Crystals of space group R-3m: calculated elastic constant C12 and Debye temperature

Using CP2K at the PBE+D3 level, we calculated the elastic constant C12 and Debye temperature of 10 crystals of space group R-3m. The results are tabulated below. The mean atomic mass column is taken from the formula rather than from the calculations.

```
crystal     C12 (GPa)  mean atomic mass (u)  elastic Debye temperature (K)
Lu2BiAs          32.8                158.46                            230
LiSbS2           30.2                 48.21                            339
P2Se3            27.7                 59.77                            275
LiSbSe2          25.8                 71.66                            268
Sr2Zn4InTl       25.1                 94.50                            170
LiSbTe2          21.2                 95.97                            220
LiAgH2           19.2                 29.21                            292
CsRbCl2           6.6                 72.32                            142
CsRbBr2           5.6                 94.55                            119
CsRbH2            4.5                 55.10                            167
```

There is a broad tendency for a higher Debye temperature to go with a higher elastic constant C12. Compare LiAgH2 with Lu2BiAs: the former has the higher Debye temperature, at 292 K against 230 K, but its elastic constant C12 of 19.2 GPa is lower than the 32.8 GPa of Lu2BiAs.